We calculated the minimum optical phonon frequency, Poisson's ratio, longitudinal speed of sound and volume per atom of 17 crystals of three elements with PBEsol, using the unnamed plane-wave code. The results are given in the table.

\begin{tabular}{lrrrrr}
\hline
crystal & structure & min. optical phonon at Γ (cm⁻¹) & Poisson's ratio & longitudinal speed of sound (km/s) & volume per atom (Å³) \\
\hline
GaIn5As6 & P31m & 40.1 & 0.294 & 4.104 & 27.196 \\
Sn5PbS6 & C2/m & -59.1 & 0.270 & 4.235 & 23.971 \\
HfTaC & R3m & 134.1 & 0.369 & 4.413 & 14.711 \\
Y3Mg2Sn & P-3m1 & 75.8 & 0.276 & 4.433 & 25.773 \\
Ti2Pb2O5 & P4/mmm & -153.3 & 0.294 & 4.925 & 13.610 \\
Ti2InGe & P6\_3/mmc & 69.1 & 0.289 & 5.025 & 18.840 \\
TaCuRu2 & Heusler & 155.3 & 0.359 & 5.239 & 13.960 \\
MgNi2Ge & Heusler & 138.9 & 0.359 & 5.327 & 12.401 \\
TiAl2Ir & I-4m2 & 135.5 & 0.321 & 5.676 & 14.530 \\
Ti2AlAg & P3m1 & 83.3 & 0.288 & 5.764 & 16.399 \\
TaWMo4 & Cmmm & 148.2 & 0.304 & 5.807 & 15.707 \\
Ce3SnO8 & C2/m & 84.3 & 0.353 & 6.091 & 12.663 \\
HfTiAl4 & F-43m & 136.7 & 0.181 & 6.665 & 16.344 \\
NbW2Si6 & Fmmm & 129.8 & 0.186 & 7.228 & 13.698 \\
NbV5C3 & P31m & 203.5 & 0.344 & 7.302 & 11.156 \\
TiTaC2 & P4/mmm & 241.4 & 0.201 & 7.844 & 10.462 \\
TaSi3C4 & P3m1 & 83.0 & 0.269 & 8.023 & 11.287 \\
\hline
\end{tabular}

The highest longitudinal speed of sound in the table is that of TaSi3C4, 8.023 km/s. The lowest is that of GaIn5As6, 4.104 km/s. The longitudinal speed of sound tends to fall as the volume per atom rises. For HfTiAl4 and Ti2Pb2O5 the order is not as expected. HfTiAl4 has a larger volume per atom (16.344 Å³ against 13.610 Å³) and a higher longitudinal speed of sound (6.665 km/s against 4.925 km/s). Although TaCuRu2 and NbW2Si6 have similar volumes per atom, 13.960 Å³ and 13.698 Å³, their longitudinal speeds of sound of 5.239 km/s and 7.228 km/s are clearly different.

A negative entry in the phonon table marks an imaginary frequency. The corresponding structure is therefore not stable in the form shown.